## Calculated effective hole mass and ionisation energy for single layers that contain oxygen

Using VASP with PBE+D3(BJ), the effective hole mass and ionisation energy were calculated for 10 single layers that contain oxygen, and the results are collected in the table below.

```
crystal   hole mass (mₑ)  ionisation energy (eV)
V2O5               3.889                     8.8
SI2O6              0.820                     7.4
Hg2GeO4            6.551                     6.8
Ti2CO2             5.046                     6.8
Si3As2O9           7.944                     6.8
WMoO4              0.777                     6.6
TeO2               0.690                     6.0
SnO                1.013                     5.4
Bi2S2O             0.106                     5.0
Tl2O               0.222                     4.8
```

Of the crystals in the table, V2O5 has the highest ionisation energy, at 8.8 eV, and Tl2O has the lowest ionisation energy, at 4.8 eV. There is a general tendency for the effective hole mass and the ionisation energy to rise together, so a larger effective hole mass usually comes with a higher ionisation energy.

Si3As2O9 and V2O5 go against this tendency. Si3As2O9 has the larger effective hole mass of the two (7.944 mₑ against 3.889 mₑ), but its ionisation energy (6.8 eV) is lower than that of V2O5 (8.8 eV). Likewise, Hg2GeO4 does not follow the pattern when it is compared with SI2O6. With 6.551 mₑ for Hg2GeO4 and 0.820 mₑ for SI2O6, Hg2GeO4 has the larger effective hole mass, but its ionisation energy is lower (6.8 eV against 7.4 eV).